### Films with (100) faces: surface energy and mean nearest-neighbour distance

For 9 films with (100) faces, surface energy and mean nearest-neighbour distance were computed with UPET at the PET-OMat-S+D3(BJ) level and are collected below.

```json
[
  {"crystal": "SiGeO4(100)", "crystal structure": "P2_1", "film": "4.3 Å", "surface energy (J/m²)": 0.58, "mean nearest-neighbour distance (Å)": 1.66},
  {"crystal": "ScIn2N3(100)", "crystal structure": "Cmc2_1", "film": "16.0 Å", "surface energy (J/m²)": 1.67, "mean nearest-neighbour distance (Å)": 2.10},
  {"crystal": "YSc4N5(100)", "crystal structure": "C2/m", "film": "13.9 Å", "surface energy (J/m²)": 3.33, "mean nearest-neighbour distance (Å)": 2.15},
  {"crystal": "ScInN2(100)", "crystal structure": "C2/m", "film": "14.5 Å", "surface energy (J/m²)": 2.37, "mean nearest-neighbour distance (Å)": 2.21},
  {"crystal": "ZnCd2S3(100)", "crystal structure": "C2", "film": "6.0 Å", "surface energy (J/m²)": 0.61, "mean nearest-neighbour distance (Å)": 2.36},
  {"crystal": "Ga3SbAsP(100)", "crystal structure": "Imm2", "film": "10.1 Å", "surface energy (J/m²)": 0.75, "mean nearest-neighbour distance (Å)": 2.45},
  {"crystal": "TaNbP2(100)", "crystal structure": "Imm2", "film": "9.9 Å", "surface energy (J/m²)": 3.35, "mean nearest-neighbour distance (Å)": 2.48},
  {"crystal": "Ga3SbAs2(100)", "crystal structure": "I-4m2", "film": "6.3 Å", "surface energy (J/m²)": 0.75, "mean nearest-neighbour distance (Å)": 2.51},
  {"crystal": "NbAsP(100)", "crystal structure": "C2/m", "film": "4.0 Å", "surface energy (J/m²)": 1.71, "mean nearest-neighbour distance (Å)": 2.52}
]
```

We see no systematic dependence of surface energy on mean nearest-neighbour distance here. Ga3SbAsP(100) and TaNbP2(100) have nearly equal mean nearest-neighbour distances (2.45 Å and 2.48 Å) but clearly different surface energies (0.75 J/m² and 3.35 J/m²).